Calculated density of states near the Fermi level and work function of films that contain selenium

The following table presents calculated values of the density of states near the Fermi level and work function for 13 films that contain selenium. The calculations were performed in CP2K 2026.2 with PBE. The calculations were performed on crystal structures that had first been relaxed with PBEsol.

```
crystal	crystal structure	film	DOS within 0.2 eV of the Fermi level (states/eV per atom)	work function (eV)
LiNiSeS(11-20)	P3m1	3.5 Å	0.626	5.46
TaNbSe8(100)	P422	17.7 Å	0.281	5.32
NbPSe(100)	Immm	8.6 Å	0.520	4.97
CuSe2(100)	Pnnm	7.5 Å	0.597	4.95
Ge3Sn3Se4O8(010)	–	7 Å, Se at the surface	0.237	4.88
PdSe2(010)	Pa-3	9.4 Å	0.413	4.80
PdSeS(001)	P2_1/c	8.7 Å	0.332	4.72
MnNi2Se3(001)	–	8 Å, Ni at the surface	0.714	4.68
Pd4Se(001)	P-42_1c	11.3 Å	0.652	4.58
Cd2SnTeSe2(11-20)	P3m1	6.3 Å	0.283	4.56
GaInSe2(110)	P4/mmm	11.3 Å	0.397	4.34
In3TeSeS(11-20)	P3m1	6.2 Å	0.189	4.26
LuSe(110)	rock salt	5.9 Å	0.606	2.99
```

The density of states near the Fermi level ranges from 0.189 states/eV per atom for In3TeSeS(11-20) to 0.714 states/eV per atom for MnNi2Se3(001). Within this table, the density of states near the Fermi level and the work function show no clear relation to each other. With values of 0.597 states/eV per atom and 0.606 states/eV per atom, CuSe2(100) and LuSe(110) are nearly alike in density of states near the Fermi level, whereas their work function of 4.95 eV and 2.99 eV sets them clearly apart.